### Volume per atom, minimum optical phonon frequency and density across crystals of four elements

I ran PET-OMat-S calculations in UPET on 10 crystals of four elements, and the table below collects their volume per atom, minimum optical phonon frequency and density.

```
crystal      structure  volume per atom (Å³)  min. optical phonon at Γ (cm⁻¹)  density (g/cm³)
BaCaLi2As2       P-3m1                  23.9                             70.8              3.9
MnCdAsCl           R3m                  27.7                             25.4              4.2
HfTi2VO8         P-4m2                  12.3                            −70.5              5.1
Ga8Sb3As4N        P3m1                  24.6                            −48.5              5.2
ScTi2BiO6       P4/mmm                  11.9                           −226.0              6.2
Mg2Co3Ni3C2       P4mm                  10.9                            111.5              6.5
Ba2ZrPbO6       P4/mmm                  15.8                            −40.6              7.0
Zr4Nb2C3N3       P-3m1                  12.1                             87.4              7.2
Li3PdOs3O8        R-3m                  10.6                           −136.8              8.6
Ta2Nb2CN3       P4/mmm                  11.0                           −241.7             11.3
```

I find the highest density for Ta2Nb2CN3 (11.3 g/cm³) and the lowest for BaCaLi2As2 (3.9 g/cm³). On the whole, a larger volume per atom mostly comes with a lower density here. Ba2ZrPbO6 and ScTi2BiO6 do not fit the tendency. With 15.8 Å³ against 11.9 Å³, Ba2ZrPbO6 has the larger volume per atom, while its density of 7.0 g/cm³ is higher than the 6.2 g/cm³ of ScTi2BiO6. Ba2ZrPbO6 is the denser crystal despite its larger volume per atom. The reason is its mean atomic mass, 66.91 u compared with 44.57 u for ScTi2BiO6, which more than offsets the extra volume. I note that Mg2Co3Ni3C2 and Ta2Nb2CN3 are close in volume per atom, 10.9 Å³ versus 11.0 Å³, yet far apart in density, 6.5 g/cm³ versus 11.3 g/cm³. The crystals that contain arsenic, 3 in number, average 4.4 g/cm³ in density, while the rest average 7.4 g/cm³. I list imaginary phonon frequencies as negative values. Any negative entry therefore means the structure is not stable as given.